**Calculated distance to the site's neighbours and change in volume per atom of point defects in crystals that contain germanium**

We consider 13 point defects in crystals that contain germanium. Their distance to the site's neighbours and change in volume per atom, given in the table, are results of PBEsol calculations carried out in GPAW.

```
crystal,crystal structure,defect,mean distance to neighbours (Å),change in volume (%)
MoGe2,Pnma,12.5% Sb,2.883,3.6
Mg2Ge,antifluorite,"In-doped, cell of 24 atoms",2.798,0.9
Ge,P6_3/mmc,12.5% Li,2.748,2.1
GeSn,P3m1,25% Sc,2.678,0.1
Si5Ge,I-4m2,"Sb-doped, cell of 30 atoms",2.595,1.5
SiGe6Sn5,P3m1,5.56% As,2.559,0.3
Si7Ge4Sn,Cm,"In-doped, cell of 36 atoms",2.525,1.2
Si3Ge,Pm,"Al-doped, cell of 24 atoms",2.430,0.6
ZnGeP2,I-42d,"As-doped, cell of 32 atoms",2.418,0.8
Si7Ge5,R3,"P-doped, cell of 24 atoms",2.350,-0.9
Si9Ge5,R3m,"P-doped, cell of 42 atoms",2.333,-0.8
Si15Ge,Amm2,"B-doped, cell of 32 atoms",2.071,-3.0
GeSnO4,Cmmm,"Al-doped, cell of 24 atoms",1.938,0.1
```

The largest distance to the site's neighbours in the table belongs to MoGe2 with 12.5% Sb (2.883 Å), the smallest to Al-doped GeSnO4 (1.938 Å). In most cases, the crystals whose change in volume per atom is larger are also those whose distance to the site's neighbours is larger. The tendency does not hold in every case. Compare As-doped ZnGeP2 and GeSn with 25% Sc: the former has the larger change in volume per atom (0.8 % against 0.1 %), but its distance to the site's neighbours is smaller (2.418 Å against 2.678 Å).